Crystals that contain zinc compared by minimum direct gaps

For 11 crystals that contain zinc, minimum direct gaps were computed using HSE06 in VASP, and the results are collected below. The crystal structures were relaxed beforehand with r2SCAN. Mean atomic masses come from the formulas, not from the calculations.

| crystal | structure | mean atomic mass (u) | minimum direct gap (eV) |
|---|---|---|---|
| ZnCdHg2Te4 | Pmm2 | 136.2 | 0.726 |
| MgZn5Te6 | Pmm2 | 93.1 | 2.328 |
| ZnBeTe2 | P3m1 | 82.4 | 2.776 |
| MgZn3Te2Se2 | Pm | 79.2 | 2.050 |
| ZnSiSbAs | I2_12_12_1 | 72.5 | 1.048 |
| ZnSnS2 | P-4m2 | 62.1 | 1.687 |
| Zn7Se3S4 | R3m | 58.8 | 2.609 |
| ZnS | NiAs type | 48.7 | 2.930 |
| ZnCu2SiS4 | Pmn2_1 | 43.6 | 2.715 |
| ZnGeN2 | Pna2_1 | 41.5 | 3.258 |
| Mg5ZnO6 | Cmmm | 23.6 | 5.721 |

The minimum direct gap ranges from 0.726 eV for ZnCdHg2Te4 to 5.721 eV for Mg5ZnO6. Broadly, where the minimum direct gap is larger, the mean atomic mass is lower. Not every pair fits. MgZn5Te6 has 2.328 eV for the minimum direct gap and ZnSiSbAs has 1.048 eV, but the mean atomic mass of MgZn5Te6 (93.1 u) is higher than that of ZnSiSbAs (72.5 u). Likewise for ZnBeTe2 against ZnSnS2: the minimum direct gap of ZnBeTe2 is larger, 2.776 eV against 1.687 eV, yet its mean atomic mass is higher, 82.4 u against 62.1 u.